## Density, mean nearest-neighbour distance and band gap of crystals that contain iodine

We calculated the density, mean nearest-neighbour distance and band gap of 12 crystals that contain iodine. The method was r2SCAN, and the program was the unnamed code.

```
crystal             structure  density (g/cm³)  mean nearest-neighbour distance (Å)  band gap (eV)
K4ICl3                  Pm-3m              2.3                                3.277           5.21
K2Na2I2O               I4/mmm              3.0                                2.597           2.00
SnAs2H5CI3               Amm2              3.3                                1.860           1.01
RbI                 rock salt              3.5                                3.700           4.45
NaI                 rock salt              3.7                                3.230           4.45
CsNaPdI2Br4             I-4m2              4.4                                2.836           0.64
Cs2RbPb3I9              P-3m1              4.6                                3.421           1.71
CsPbI3       cubic perovskite              4.7                                3.429           1.71
Cs2PtI3F3                Fmm2              4.8                                2.500           0.73
ScPbSe2I                I-4m2              5.1                                2.793           1.25
In4PIO4                  C2/m              6.0                                2.260           0.00
YPd3I2N2                   Cc              6.3                                2.199           0.00
```

The band gap and the density tend to move in opposite ways. A larger band gap usually comes with a lower density. CsNaPdI2Br4 and ScPbSe2I are a counterexample. With 1.25 eV against 0.64 eV, ScPbSe2I has the larger band gap. But its density is higher: 5.1 g/cm³, against 4.4 g/cm³ for CsNaPdI2Br4. Not every crystal here may be possible to make. Calculations of this kind cannot tell, and some are known only on paper.